Results for crystals of two elements: density and minimum direct gap

Listed below are 6 crystals of two elements with their density and minimum direct gap. All values were calculated with PBEsol in CP2K 2026.2.

| crystal | structure | density (g/cm³) | minimum direct gap (eV) |
|---|---|---|---|
| SnO2 | P3_221 | 5.1 | 1.63 |
| ZnO | zinc blende | 5.7 | 0.49 |
| ZnS | NiAs type | 5.0 | 1.64 |
| RuSi | zinc blende | 5.8 | 0.49 |
| IrAs3 | Im-3 | 8.9 | 0.15 |
| TiO2 | Pbcn | 4.3 | 2.67 |

The minimum direct gap is largest for TiO2 (2.67 eV) and smallest for IrAs3 (0.15 eV). A tendency can be seen for the minimum direct gap to be smaller where the density is higher. Averaged over the 3 crystals that contain oxygen, the minimum direct gap comes to 1.60 eV. The other crystals give a mean of 0.76 eV.